**Computed values for crystals of three elements: Poisson's ratio, elastic constant C33, bulk modulus and elastic constant C44**

The table below gives the Poisson's ratio, elastic constant C33, bulk modulus and elastic constant C44 of 8 crystals of three elements, calculated with PBE in VASP.

| crystal | Poisson's ratio | C33 (GPa) | bulk modulus (GPa) | C44 (GPa) |
|---|---|---|---|---|
| WSiGe (I4mm) | 0.185 | 415 | 195 | 163 |
| SiGeO4 (I-4m2) | 0.264 | 294 | 195 | 120 |
| InBiN2 (R-3m) | 0.293 | 245 | 137 | 63 |
| GaFe2Co (P4/mmm) | 0.344 | 244 | 176 | 97 |
| NbAl2Ni (I-4m2) | 0.349 | 186 | 141 | 47 |
| MgAgSb (P4/nmm) | 0.364 | 79 | 50 | 13 |
| Zn2CdO3 (P3m1) | 0.378 | 203 | 111 | 23 |
| CuAgCl2 (P4/mmm) | 0.442 | 54 | 48 | 7 |

The values of Poisson's ratio span the interval between WSiGe, with 0.185, and CuAgCl2, with 0.442. The elastic constants C44 and Poisson's ratios broadly run in opposite directions: crystals with a higher elastic constant C44 mostly show a lower Poisson's ratio. GaFe2Co is an exception: its elastic constant C44 is higher than that of InBiN2 (97 GPa against 63 GPa), yet its Poisson's ratio is higher (0.344 against 0.293).